Table contents: volume per atom and density of 9 crystals that contain selenium, from SevenNet-l3i5 calculations performed with SevenNet 0.13.0. The mean atomic mass column is obtained from composition alone, not from the calculations.

```
crystal,structure,volume per atom (Å³),mean atomic mass (u),density (g/cm³)
NaCuSe,P4/nmm,19.2,55.2,4.77
Mg5Zn2Se7,Immm,20.5,57.5,4.66
Zn6SeS5,P3m1,20.8,52.6,4.20
ZrTiSe4,P2_1/m,22.5,75.8,5.59
AlGaAg2Se4,I-42m,25.5,78.5,5.11
Ta2Nb4Se15,Cm,27.3,91.3,5.56
AgAsSe2,P3m1,28.0,85.2,5.05
CdSnTeSe,R3m,28.1,109.4,6.47
Cd3TeSe2,Imm2,31.9,103.8,5.40
```

The density ranges from 4.20 g/cm³ for Zn6SeS5 to 6.47 g/cm³ for CdSnTeSe. The data show a general trend of density rising with mean atomic mass.

Compared with ZrTiSe4, AgAsSe2 has a higher mean atomic mass (85.2 u against 75.8 u), while its density is lower (5.05 g/cm³ against 5.59 g/cm³). Although its atoms are heavier, AgAsSe2 is less dense than ZrTiSe4 because each atom takes up more room (28.0 Å³ against 22.5 Å³). Density being the mean atomic mass over the volume per atom, the volume difference outweighs the mass difference.